**Calculated density of states near the Fermi level and density of crystals of two elements**

This table holds 10 crystals of two elements. Each row gives the density of states near the Fermi level and density, calculated with optPBE-vdW in VASP.

| crystal | structure | DOS within 0.2 eV of the Fermi level (states/eV per atom) | density (g/cm³) |
|---|---|---|---|
| VW | Fd-3m | 0.939 | 13.101 |
| Cu2Pd | I4/mmm | 0.269 | 9.711 |
| Ni3Sn | P6_3/mmc | 0.642 | 9.306 |
| Cu2Ag | I4/mmm | 0.308 | 9.162 |
| TaSi2 | Fddd | 0.254 | 8.703 |
| NbN | NiAs type | 0.208 | 8.196 |
| NiGe | Pnma | 0.338 | 7.823 |
| CdO | rock salt | 0.274 | 7.758 |
| MnIn2 | P4/mmm | 0.639 | 7.227 |
| ZnO | CsCl type | 0.375 | 6.870 |

The density neither rises nor falls in any clear way with the density of states near the Fermi level here. VW has the highest density in the table, at 13.101 g/cm³. ZnO has the lowest, at 6.870 g/cm³.